## Results for crystals of space group I-42m: formation energy, maximum zone-centre phonon frequency without LO shift, density and mean nearest-neighbour distance

The values below were calculated, not measured. They cover formation energy, maximum zone-centre phonon frequency without LO shift, density and mean nearest-neighbour distance for 12 crystals of space group I-42m and were obtained with PET-OMAD-S in UPET.

| crystal | formation energy (eV/atom) | max. phonon at Γ, no LO shift (cm⁻¹) | density (g/cm³) | mean nearest-neighbour distance (Å) |
|---|---|---|---|---|
| Al3InP4 | −0.4740 | 437 | 3.079 | 2.387 |
| LiZn2InSe4 | −0.7496 | 389 | 4.942 | 2.474 |
| ZnCu2GeS4 | −0.4928 | 363 | 4.495 | 2.266 |
| Mg2AlCuSe4 | −0.8920 | 341 | 3.999 | 2.448 |
| Au3AsS4 | 0.1194 | 269 | 7.616 | 2.368 |
| Mg2GaAgTe4 | −0.5061 | 257 | 4.831 | 2.689 |
| Cu2HgGeTe4 | −0.0697 | 216 | 6.708 | 2.594 |
| InCd2AgSe4 | −0.4642 | 201 | 5.716 | 2.613 |
| Ga4GeSn3 | 0.0517 | 187 | 6.825 | 2.695 |
| RbAg2SbTe4 | −0.1498 | 186 | 5.622 | 2.870 |
| CsAg2SbTe4 | −0.1498 | 185 | 5.713 | 2.883 |
| Rb2HgSnTe4 | −0.5558 | 184 | 5.930 | 3.022 |

A tendency showed between density and formation energy: the two mostly rose together. Against this tendency, LiZn2InSe4 had a higher density than Al3InP4 (4.942 g/cm³ and 3.079 g/cm³) but a lower formation energy (−0.7496 eV/atom and −0.4740 eV/atom). The 3 crystals that contain selenium had a mean formation energy of −0.7019 eV/atom, the others one of −0.2474 eV/atom. The formation energy ranged from −0.8920 eV/atom for Mg2AlCuSe4 to 0.1194 eV/atom for Au3AsS4.